Set: 9 crystals of space group R3m. Quantities: minimum direct gaps. Source: PBE calculations in ABINIT. The crystal structures were relaxed beforehand with PBEsol. The mean atomic mass was not computed in these runs. It is set by the composition.

```
crystal      mean atomic mass (u)  minimum direct gap (eV)
AlInAsP                        62                      0.8
Si4SnC5                        29                      2.6
Rb2TeBr3Cl3                    72                      2.5
ScInN2                         47                      1.4
ZrSnPb2O6                      72                      3.0
AlInO3                         38                      1.4
ScAl2InN4                      34                      2.5
Y2GaInN4                       52                      1.3
AlBAsN                         32                      0.7
```

Plotted against the minimum direct gap, the mean atomic mass shows no clear pattern.